This section reports the gap between filled and empty levels and maximum atomic spin moment of 12 point defects in crystals that contain germanium. The values were calculated with VASP, using HSE03. Prior to these calculations, the structures had been relaxed using PBEsol.

```
crystal	crystal structure	defect	gap between filled and empty levels (eV)	max. spin moment of an atom (μB)
Ge4Se3S	–	P-doped, sheet, cell of 32 atoms	0.00	0.077
SiGe2Sn3N8	C2/m	Ga-doped, cell of 28 atoms	0.00	0.135
GeAsSe	–	Ga-doped, sheet, cell of 24 atoms	0.17	0.151
Si5GeN8	Pm	N vacancy (site 1 of 8), cell of 27 atoms	0.77	0.226
SiGe2SnO8	Imm2	25% B	0.27	0.313
TiGeO3	–	Li-doped, sheet, cell of 30 atoms	1.42	0.341
Si2GeN4	Pm	C-doped, cell of 28 atoms	1.87	0.382
Si3Ge3N8	P-6	C-doped, cell of 28 atoms	1.52	0.408
SiGeN2O	P2_1	16.7% B	0.58	0.413
Mg2SiGeN4	Pc	Mg vacancy (site 1 of 2), cell of 31 atoms	0.06	0.456
SiGe5N8	Pm	Ge vacancy (site 2 of 5), cell of 27 atoms	0.00	0.792
CrGeTe3	–	Sb-doped, sheet, cell of 30 atoms	0.26	3.332
```

For C-doped Si3Ge3N8 and SiGeN2O with 16.7% B, the maximum atomic spin moments agree closely (0.408 μB and 0.413 μB), while the gap between filled and empty levels is 1.52 eV for the first and 0.58 eV for the second. The maximum atomic spin moments and gaps between filled and empty levels in the table show no consistent connection.